# Crystals of two elements: elastic constant C13, elastic constant C12, maximum zone-centre phonon frequency without LO shift and elastic constant C44

The following values of the elastic constant C13, elastic constant C12, maximum zone-centre phonon frequency without LO shift and elastic constant C44 refer to 9 crystals of two elements and were obtained from PBE calculations performed with CP2K 2026.2.

| crystal | C13 (GPa) | C12 (GPa) | max. phonon at Γ, no LO shift (cm⁻¹) | C44 (GPa) |
|---|---|---|---|---|
| WC (WC type) | 168.09 | 234.3 | 610 | 308 |
| TaN (NiAs type) | 160.97 | 219.6 | 656 | 214 |
| WP (I4_1md) | 169.18 | 183.2 | 443 | 113 |
| TaP (I4_1md) | 132.45 | 162.2 | 403 | 115 |
| SiC (wurtzite) | 44.71 | 96.6 | 822 | 157 |
| Ge3C (P3m1) | 38.65 | 50.5 | 631 | 51 |
| VAl (P4/mmm) | 96.16 | 27.8 | 324 | 120 |
| SiPb3 (R3m) | 22.55 | 23.6 | 256 | 11 |
| TaTe4 (P4/mcc) | 8.79 | 20.7 | 176 | 12 |

For most pairs of crystals in the table, the one with the higher maximum zone-centre phonon frequency without LO shift also has the higher elastic constant C44. An exception is Ge3C compared with VAl: its maximum zone-centre phonon frequency without LO shift is higher, 631 cm⁻¹ against 324 cm⁻¹, yet its elastic constant C44, 51 GPa, is lower than the 120 GPa of VAl.

A further exception is SiC, whose maximum zone-centre phonon frequency without LO shift is higher than that of WC (822 cm⁻¹ against 610 cm⁻¹), yet whose elastic constant C44, at 157 GPa, is lower than the 308 GPa found for WC. Of all entries, the maximum zone-centre phonon frequency without LO shift is highest for SiC and lowest for TaTe4, the values being 822 cm⁻¹ and 176 cm⁻¹ respectively.